All 6 single layers that contain fluorine in the table were calculated in Quantum ESPRESSO 7.5 with PBE, and the work function and mean nearest-neighbour distance given are the resulting values.

| crystal | work function (eV) | mean nearest-neighbour distance (Å) |
|---|---|---|
| InF2 | 4.717 | 2.34 |
| YF | 3.017 | 2.38 |
| Y2ClF | 3.892 | 2.44 |
| LiF2 | 9.821 | 1.99 |
| Y4ClF3 | 3.420 | 2.37 |
| AgF2 | 6.998 | 2.10 |

There is a general tendency here: where the mean nearest-neighbour distance is larger, the work function is usually smaller. One exception is Y2ClF against YF: Y2ClF has the larger mean nearest-neighbour distance (2.44 Å against 2.38 Å), yet its work function is larger, at 3.892 eV compared with 3.017 eV. In this set, LiF2 has the smallest mean nearest-neighbour distance, at 1.99 Å, and Y2ClF the largest mean nearest-neighbour distance, at 2.44 Å.